We calculate the mean nearest-neighbour distance and density of 13 crystals of space group P4/mmm. We use WC and run the calculations in GPAW. The table below shows the results.

\begin{tabular}{lrr}
\hline
crystal & mean nearest-neighbour distance (Å) & density (g/cm³) \\
\hline
NiRu & 2.5698 & 11.0 \\
Al3AuRu2 & 2.5793 & 9.4 \\
Mg3ZnO4 & 2.1058 & 4.4 \\
Al2Mo & 2.6483 & 4.4 \\
Al3PtRu2 & 2.5700 & 9.7 \\
TiTaRu2 & 2.6655 & 12.0 \\
Na2Mg3P2S & 2.6181 & 2.3 \\
CuSnPF & 2.2348 & 5.7 \\
AuPt & 2.8195 & 20.0 \\
Mn2AlCo4Ge & 2.4476 & 8.1 \\
Sb & 3.0503 & 7.0 \\
NiPt & 2.6038 & 16.4 \\
GaAlAs2 & 2.6464 & 5.5 \\
\hline
\end{tabular}

The density ranges from 2.3 g/cm³ for Na2Mg3P2S to 20.0 g/cm³ for AuPt. Compare the density with the mean nearest-neighbour distance. No clear trend links them in this set. The mean density is 15.4 g/cm³ for the 3 crystals that contain platinum and 7.0 g/cm³ for all others.